Table of mean nearest-neighbour distance and formation energy for crystals that contain niobium

Below are 7 crystals that contain niobium with their mean nearest-neighbour distance and formation energy, each calculated with r2SCAN using the unnamed plane-wave code.

| crystal | structure | mean nearest-neighbour distance (Å) | formation energy (eV/atom) |
|---|---|---|---|
| NbMo | CsCl type | 2.788 | -0.135 |
| La3NbO7 | Cmcm | 2.160 | -3.578 |
| Nb2WCN2 | Amm2 | 2.202 | -0.882 |
| LiNbS3 | R3c | 2.349 | -1.124 |
| Lu3NbO7 | Cmcm | 2.063 | -3.565 |
| RbKNb2O6 | I4mm | 2.095 | -2.735 |
| YNbO4 | I4_1/a | 1.951 | -3.467 |

The formation energy ranges from -3.578 eV/atom for La3NbO7 to -0.135 eV/atom for NbMo. As a rule, a larger mean nearest-neighbour distance goes with a higher formation energy in this table. La3NbO7 runs against this: its mean nearest-neighbour distance is larger than that of YNbO4 (2.160 Å against 1.951 Å), but its formation energy is lower (-3.578 eV/atom against -3.467 eV/atom). The 4 crystals that contain oxygen have a mean formation energy of -3.336 eV/atom, the others one of -0.714 eV/atom.